Minimum direct gap and volume per atom in a set of crystals that contain germanium

Below you'll find minimum direct gap and volume per atom of 9 crystals that contain germanium, as calculated with PBE in CP2K.

```
crystal    structure  minimum direct gap (eV)  volume per atom (Å³)
GeSnO4          P6_3                    2.273                  21.2
CaSc2Ge2        P4mm                    0.559                  30.5
ZrSi5Ge6          C2                    0.515                  23.5
Ge3Sn3N8          C2                    0.499                  13.5
Si7Ge3          Imm2                    0.827                  21.4
SiGe2           P3m1                    0.332                  22.7
TiGeO4          Pmmm                    1.194                  10.3
HfTi2GeO8       P422                    0.384                  10.2
GeCO4          F-43m                    3.174                  15.3
```

Comparing volume per atom with minimum direct gap across the table, I don't see a clear pattern.